### Density and formation energy for a set of crystals of space group R-3m

Calculations with MACE-MPA-0 in MACE 0.3.16 have given us the density and formation energy of 9 crystals of space group R-3m, which are set out in the table below.

```
crystal     density (g/cm³)  formation energy (eV/atom)
NiPdSi4                 5.2                      -0.252
GaCuTe2                 7.0                      -0.126
LiAgO2                  5.7                      -0.721
Cs2CdSe2O6              4.8                      -1.415
Ni3Pt                  12.4                       0.025
CaZrAs2                 5.0                      -1.181
NiPd                   10.2                       0.064
Pt4Os                  21.0                       0.039
Sn2Pb3Se5               7.1                      -0.519
```

Of all the entries, Pt4Os shows the highest density, namely 21.0 g/cm³, and Cs2CdSe2O6 the lowest, namely 4.8 g/cm³. There is a general tendency for the formation energy to be higher where the density is higher, even if not every crystal follows it. The comparison between LiAgO2 and NiPdSi4 runs the other way. Although the density of LiAgO2 is higher, at 5.7 g/cm³ against 5.2 g/cm³, its formation energy is lower, at -0.721 eV/atom against -0.252 eV/atom.